**Results for sheets that contain copper: energy above the bulk, ionisation energy and electron affinity**

Calculations with PBE+D3(BJ), run in GPAW, provide the energy above the bulk, ionisation energy and electron affinity of the 8 sheets that contain copper below.

```
crystal            form  energy above the bulk (J/m²)  ionisation energy (eV)  electron affinity (eV)
AlCuI4         2 layers                          0.27                   4.721                     4.2
InCuP2Se6  single layer                          0.36                   4.998                     4.4
CuTe2Cl        3 layers                          0.46                   5.022                     4.5
CuTeBr     single layer                          0.40                   5.025                     4.3
Cu2WS4         3 layers                          0.43                   5.696                     4.2
CuCl           4 layers                          0.27                   5.765                     3.5
CuSiO3     single layer                          0.72                   6.312                     5.8
CuAgF4     single layer                          0.53                   7.344                     7.3
```

Crystals with a larger electron affinity tend to have a higher energy above the bulk as well, though not in every case. InCuP2Se6 runs against this trend. Its electron affinity is larger than that of Cu2WS4 (4.4 eV against 4.2 eV), yet its energy above the bulk is lower (0.36 J/m² against 0.43 J/m²).